## Films with (110) faces and their computed minimum direct gap, mean nearest-neighbour distance and electron affinity

We computed minimum direct gap, mean nearest-neighbour distance and electron affinity with PBE in VASP for 12 films with (110) faces, and the table gives the results.

| crystal | crystal structure | film | minimum direct gap (eV) | mean nearest-neighbour distance (Å) | electron affinity (eV) |
|---|---|---|---|---|---|
| Al2O3(110) | C2/m | 8.6 Å | 3.2 | 1.771 | 3.24 |
| AlN(110) | zinc blende | 14.0 Å | 2.8 | 1.872 | 2.96 |
| TlI(110) | rock salt | 7.6 Å | 2.0 | 3.488 | 3.33 |
| GaP(110) | – | 12 Å, P at the surface | 1.8 | 2.362 | 4.12 |
| LiCuO(110) | I4/mmm | 18.1 Å | 1.6 | 1.896 | 2.36 |
| SnO2(110) | I-42d | 8.3 Å | 1.6 | 1.966 | 6.47 |
| Mg7Zn2O9(110) | – | 14 Å, Zn at the surface | 1.3 | 2.089 | 4.43 |
| AlSb(110) | zinc blende | 17.6 Å | 1.3 | 2.688 | 4.11 |
| SnS(110) | Pnma | 9.5 Å | 1.0 | 2.554 | 4.21 |
| Cd5Te3Se2(110) | – | 12 Å, Se at the surface | 1.0 | 2.744 | 4.43 |
| HgTe(110) | zinc blende | 7.1 Å | 0.7 | 2.828 | 4.27 |
| InAs(110) | zinc blende | 17.5 Å | 0.3 | 2.666 | 4.51 |

Of all entries, Al2O3(110) has the largest minimum direct gap, at 3.2 eV, and InAs(110) the smallest, at 0.3 eV. There is a clear tendency in the table for a larger minimum direct gap to come with a smaller electron affinity. The tendency does not hold for SnO2(110) and SnS(110). The minimum direct gap is 1.6 eV for SnO2(110) and 1.0 eV for SnS(110), while the electron affinity is 6.47 eV and 4.21 eV respectively, so the electron affinity of SnO2(110) is larger. Averaged over the 3 crystals that contain aluminium, the minimum direct gap is 2.4 eV, compared with 1.3 eV for the rest.